The table gives volume per atom and density for 17 crystals that contain selenium, calculated with PET-OMat-S+D3(BJ) in UPET. The column of mean atomic mass needs no calculation, only the formula.

| crystal | structure | volume per atom (Å³) | density (g/cm³) | mean atomic mass (u) |
|---|---|---|---|---|
| Cd4SeS3 | R3m | 26.03 | 4.98 | 78.10 |
| Mo2TeSe2S | Pm | 20.27 | 6.96 | 84.92 |
| Hg5Te4Se | Cm | 33.99 | 7.78 | 159.23 |
| W3MoSe6S2 | P3m1 | 19.31 | 8.49 | 98.78 |
| AlGa2In3Se3S3 | Cm | 25.20 | 4.63 | 70.33 |
| HfSeS | Cm | 23.03 | 6.96 | 96.51 |
| Al3InSe4 | P1 | 25.46 | 4.17 | 63.96 |
| CdSe | wurtzite | 28.73 | 5.53 | 95.69 |
| GaInTeSe | Pm | 29.55 | 5.49 | 97.78 |
| Zr2HfSe6 | C2/m | 24.33 | 6.33 | 92.75 |
| AlGaAg2Te2Se2 | C2 | 27.22 | 5.53 | 90.70 |
| W4Te3Se5 | Cm | 21.82 | 9.59 | 126.08 |
| WMoSe4 | Pmmn | 19.88 | 8.29 | 99.28 |
| Sr4SeS3 | Pm-3m | 27.68 | 3.94 | 65.70 |
| Sb2Te2Se | R3m | 29.87 | 6.42 | 115.54 |
| Ga8TeSe7 | P3m1 | 25.18 | 5.10 | 77.39 |
| LaAgSe2 | P2_12_12_1 | 26.61 | 6.31 | 101.18 |

W4Te3Se5 has the highest density in the table, at 9.59 g/cm³, and Sr4SeS3 the lowest, at 3.94 g/cm³. A higher density tends to go with a higher mean atomic mass, though not in every case. Not every pair follows the tendency. Mo2TeSe2S has a higher density than GaInTeSe (6.96 g/cm³ and 5.49 g/cm³), but its mean atomic mass is lower (84.92 u and 97.78 u). More room per atom makes GaInTeSe less dense than Mo2TeSe2S: 29.55 Å³, compared with 20.27 Å³. That outweighs the greater mean atomic mass of GaInTeSe, since density is mean atomic mass divided by volume per atom. The 3 crystals that contain tungsten have a mean density of 8.79 g/cm³. The others average 5.72 g/cm³.